The table lists the calculated band gap and density of 10 crystals of space group P6_3/mmc that contain sulfur, obtained at the LDA level with GPAW. The band gaps here came from LDA, which usually underestimates them compared with measurement.

| crystal | band gap (eV) | density (g/cm³) |
|---|---|---|
| NaS | 1.1 | 2.2 |
| KNbS2 | 0.8 | 4.3 |
| NaNbS2 | 0.6 | 4.4 |
| GaInS3 | 0.0 | 4.5 |
| CuS | 0.0 | 5.0 |
| Hf2S | 0.0 | 11.7 |
| TiS2 | 0.0 | 3.5 |
| HfS2 | 0.0 | 6.6 |
| TaS2 | 0.0 | 7.4 |
| NbS2 | 0.0 | 5.0 |

Among these crystals, Hf2S had the highest density, at 11.7 g/cm³, and NaS the lowest, at 2.2 g/cm³. Crystals with a larger band gap mostly had a lower density. Not every pair followed this tendency. NaNbS2 had the larger band gap (0.6 eV against 0.0 eV for TiS2), yet its density was higher: 4.4 g/cm³ against 3.5 g/cm³.